Calculated values of the volume per atom and density are reported for 9 crystals that contain antimony. SIESTA was used throughout, with AM05 as the method.

```
crystal     structure  volume per atom (Å³)  density (g/cm³)
In4Sb3N         P-43m                  29.5            5.899
In2Ag2Sb           Cm                  21.9            8.592
SrCaCd4Sb4       C2/m                  28.6            6.175
CaMg2Sb2        P-3m1                  28.2            3.906
AlGa5Sb6         P3m1                  29.2            5.246
CdSb2O6         P-31m                  13.2            6.296
Sb2O3           P-3m1                  14.3            6.781
SbAs              R3m                  26.0            6.271
SrMg2Sb2        P-3m1                  30.1            4.185
```

Of all entries, In2Ag2Sb shows the highest density (8.592 g/cm³) and CaMg2Sb2 the lowest (3.906 g/cm³). In most cases, the density is lower where the volume per atom is larger. A deviation is observed for In4Sb3N compared with CaMg2Sb2. Its volume per atom is larger (29.5 Å³ against 28.2 Å³), but its density (5.899 g/cm³) is higher than that of CaMg2Sb2 (3.906 g/cm³). The higher density of In4Sb3N compared with CaMg2Sb2 arises entirely from the heavier atoms of In4Sb3N, whose mean atomic mass is 104.8 u against 66.4 u. The larger volume per atom of In4Sb3N is outweighed by this difference in mass, as the density equals the mean atomic mass over the volume per atom. For SrCaCd4Sb4 and CaMg2Sb2, the volume per atom is practically identical, at 28.6 Å³ and 28.2 Å³, whereas the density differs markedly, at 6.175 g/cm³ and 3.906 g/cm³.